**Point defects in crystals that contain bromine: calculated substitution energy and distance to the site's neighbours**

The following table gathers calculated values of the substitution energy and distance to the site's neighbours for 6 point defects in crystals that contain bromine. All of them come from SevenNet-0+D3(BJ) calculations carried out in SevenNet.

| crystal | crystal structure | defect | substitution energy (eV) | mean distance to neighbours (Å) |
|---|---|---|---|---|
| Bi2BrClO2 | Imma | Cd-doped, cell of 24 atoms | 1.427 | 2.38 |
| Ta2PdBr3N3 | Cm | Te-doped, cell of 27 atoms | 1.179 | 2.81 |
| AuBr | P4_2/ncm | Se-doped, +1.2% biaxial strain in the (001) plane, cell of 32 atoms | 0.747 | 2.43 |
| BiSBr | Pnma | Cd-doped, cell of 24 atoms | 0.509 | 2.78 |
| BaBr2 | Pnma | I-doped, cell of 24 atoms | 0.477 | 3.54 |
| RbBr | Immm | Ca-doped, +3% biaxial strain in the (110) plane, cell of 32 atoms | -0.900 | 2.97 |

As a rule, crystals with a larger distance to the site's neighbours tend to have a lower substitution energy, though the tendency is not strict. A counterexample is provided by Te-doped Ta2PdBr3N3 and Se-doped AuBr. With a distance to the site's neighbours of 2.81 Å, Te-doped Ta2PdBr3N3 lies above Se-doped AuBr at 2.43 Å, but its substitution energy, at 1.179 eV, is higher than the 0.747 eV found for Se-doped AuBr. The distance to the site's neighbours is largest for I-doped BaBr2 (3.54 Å) and smallest for Cd-doped Bi2BrClO2 (2.38 Å). Here the defects carry no charge, and their energies assume that atoms are exchanged with the pure elements.